Using r2SCAN in VASP, we calculated the Poisson's ratio, elastic constant C13 and longitudinal speed of sound of 12 crystals of space group P3m1, and the results are listed below. The column for mean atomic mass is taken from the formula of each crystal, not from the calculations.

```
crystal     mean atomic mass (u)  Poisson's ratio  C13 (GPa)  longitudinal speed of sound (km/s)
MgBeHg2Te4                   118            0.339         27                               3.182
InAlN2                        42            0.291         98                               7.141
ScAlInN3                      38            0.249         97                               8.212
SrAlSnH                       59            0.194         18                               4.572
In3P2N                        70            0.311         48                               4.889
AlInSbAs                      85            0.275         27                               4.454
In2AsP                        84            0.286         33                               4.497
Al3P2N                        26            0.281         58                               8.393
Ga3P2N                        48            0.263         51                               6.291
ScGa2N3                       38            0.329         94                               7.184
Be3HgSeS3                     50            0.277         42                               5.321
Si2Sn                         58            0.225         33                               5.899
```

A higher elastic constant C13 mostly comes with a higher longitudinal speed of sound in this table, though not in every case. Exceptions exist. For InAlN2, the elastic constant C13 is 98 GPa and the longitudinal speed of sound 7.141 km/s, for Al3P2N they are 58 GPa and 8.393 km/s, so the elastic constant C13 of InAlN2 is higher while its longitudinal speed of sound is lower.